Using vdW-DF-cx calculations run in SIESTA 5.4.2, the mean nearest-neighbour distance, formation energy and maximum atomic spin moment were determined for 6 crystals of four elements. The results are shown below. The mean atomic mass given in the table is not a calculated result but follows directly from the chemical formula.

\begin{tabular}{lrrrrr}
\hline
crystal & structure & mean nearest-neighbour distance (Å) & mean atomic mass (u) & formation energy (eV/atom) & max. spin moment of an atom (μB) \\
\hline
FeCoPdRh & Pmmm & 2.611 & 81.03 & 0.04 & 2.88 \\
RbMnCuN2 & P-4m2 & 2.165 & 46.39 & -0.15 & 2.87 \\
FePb2TeSe2 & P3m1 & 2.894 & 125.96 & -0.20 & 3.34 \\
TiMnIr2Br12 & C2 & 2.503 & 90.38 & -0.98 & 4.34 \\
Mn3TlAuO8 & Cm & 1.928 & 53.40 & -1.45 & 2.63 \\
Na4IrRuO6 & C2 & 2.118 & 40.10 & -1.46 & 1.44 \\
\hline
\end{tabular}

Among all entries, the largest mean nearest-neighbour distance is found for FePb2TeSe2 and the smallest mean nearest-neighbour distance for Mn3TlAuO8, with values of 2.894 Å and 1.928 Å respectively. In these crystals, a larger mean nearest-neighbour distance generally goes along with a higher mean atomic mass. A counterexample is provided by FeCoPdRh, whose mean nearest-neighbour distance of 2.611 Å is larger than the 2.503 Å of TiMnIr2Br12, while its mean atomic mass of 81.03 u is lower than that of TiMnIr2Br12, which is 90.38 u.